# Calculated band gap and maximum atomic spin moment for crystals that contain selenium

This page collects 7 crystals that contain selenium together with their band gap and maximum atomic spin moment, which we calculated with LDA using GPAW 26.7.0. Structure relaxation was done separately with r2SCAN+rVV10 before the calculations shown here. The mean atomic mass is included for reference and is fixed by the formula, not by any calculation.

```
crystal,structure,mean atomic mass (u),band gap (eV),max. spin moment of an atom (μB)
VSe2,P6_3/mmc,69.63,0.00,0.682
V4Te7Se,P3m1,97.99,0.00,0.772
ReSnSe4,P2/m,103.47,0.00,0.565
NiPSe3,R-3,65.32,0.23,0.883
Re2Se4Cl5,P1,78.69,0.37,0.672
CrSiSe3,R-3,63.40,0.57,2.792
Mn2P2Se3S3,R3,50.49,0.83,4.027
```

There is a general tendency for the maximum atomic spin moment to be smaller in crystals whose mean atomic mass is higher, with some exceptions. V4Te7Se and VSe2 break the pattern: V4Te7Se has the higher mean atomic mass of the two (97.99 u versus 69.63 u), and still its maximum atomic spin moment (0.772 μB) is larger than that of VSe2 (0.682 μB). The largest maximum atomic spin moment in the table belongs to Mn2P2Se3S3 (4.027 μB), and the smallest to ReSnSe4 (0.565 μB).